## The volume per atom, density and density of states near the Fermi level of crystals of space group R3m from calculation

For 13 crystals of space group R3m, the table gives the volume per atom, density and density of states near the Fermi level as calculated with rev-vdW-DF2 in VASP.

```
crystal,volume per atom (Å³),density (g/cm³),DOS within 0.2 eV of the Fermi level (states/eV per atom)
ZnFePBr,17.52,5.5,0.939
FeSnS3,18.70,4.8,0.845
In2PbTe2S2,27.88,6.4,0.608
GaHgSeS,24.04,6.6,0.569
Hf2Si3Sn2C3,16.53,7.2,0.491
MnGe2Te4,26.76,6.3,0.440
ZnTe2C,22.06,6.3,0.407
SiSn6C3,20.70,6.2,0.402
Hg4SnTe4Se,28.00,9.0,0.389
In4SnC2,21.77,6.6,0.298
ScGe2BiS5,22.59,4.6,0.237
Si3SnPbC3,15.22,6.1,0.218
Zr2Si3GeC4,13.81,4.7,0.192
```

ZnFePBr has the highest density of states near the Fermi level in the table (0.939 states/eV per atom), and Zr2Si3GeC4 has the lowest density of states near the Fermi level (0.192 states/eV per atom). For these crystals, density of states near the Fermi level and volume per atom are not clearly related. Crystals that contain carbon (6 in the table) average 0.335 states/eV per atom in density of states near the Fermi level, the others 0.575 states/eV per atom.